Computed maximum shift of a host atom and outward shift of the neighbours of point defects in crystals that contain titanium

The table lists the maximum shift of a host atom and outward shift of the neighbours of 11 point defects in crystals that contain titanium. All values were calculated with MEAM in LAMMPS.

| crystal | crystal structure | defect | max. shift of a host atom (Å) | mean outward shift of neighbours (Å) |
|---|---|---|---|---|
| TiPt8 | I4/mmm | Ti-on-Pt antisite (next to 11 Pt and 1 Ti), cell of 27 atoms | 0.0 | 0.01 |
| TiPt3 | Cmmm | Pt vacancy (site 2 of 2), −0.5% biaxial strain in the (110) plane, cell of 31 atoms | 0.0 | -0.03 |
| TiAl2 | Cmmm | Ti vacancy, cell of 35 atoms | 0.0 | -0.01 |
| Ti3Pt | Pm-3n | Pt-on-Ti antisite, cell of 32 atoms | 0.0 | -0.02 |
| Ti | fcc | Ti vacancy, cell of 26 atoms | 0.1 | 0.01 |
| TiAlNi6 | P4/mmm | Ti-on-Al antisite, cell of 32 atoms | 0.1 | 0.01 |
| TiPd3 | Cu3Au type | Ti-on-Pd antisite, cell of 32 atoms | 0.1 | 0.01 |
| Ti2AlN3 | C2/m | N vacancy (site 3 of 4), cell of 35 atoms | 0.1 | 0.00 |
| TiAlNi2 | Heusler | Al-on-Ni antisite, cell of 32 atoms | 0.1 | 0.11 |
| TiN | I4/mmm | Ti vacancy, +3.6% biaxial strain in the (001) plane, cell of 31 atoms | 0.2 | 0.12 |
| Ti3AlN4 | P-43m | Al vacancy, cell of 31 atoms | 0.6 | 0.58 |

Among these crystals, the outward shift of the neighbours of the Al vacancy in Ti3AlN4 is largest, at 0.58 Å. The outward shift of the neighbours of the Pt vacancy in TiPt3 is smallest, at -0.03 Å. As a rule of thumb, a larger maximum shift of a host atom comes with a larger outward shift of the neighbours in this table. Some crystals do not follow it. The trend does not hold for the N vacancy in Ti2AlN3 and the Ti-on-Pt antisite in TiPt8. Maximum shift of a host atom: 0.1 Å for the N vacancy in Ti2AlN3, 0.0 Å for the Ti-on-Pt antisite in TiPt8. Outward shift of the neighbours: 0.00 Å for the N vacancy in Ti2AlN3, 0.01 Å for the Ti-on-Pt antisite in TiPt8. So the N vacancy in Ti2AlN3 has the larger maximum shift of a host atom, but its outward shift of the neighbours is smaller. Mean outward shift of the neighbours: 0.23 Å for the 3 crystals that contain nitrogen, 0.01 Å for the others.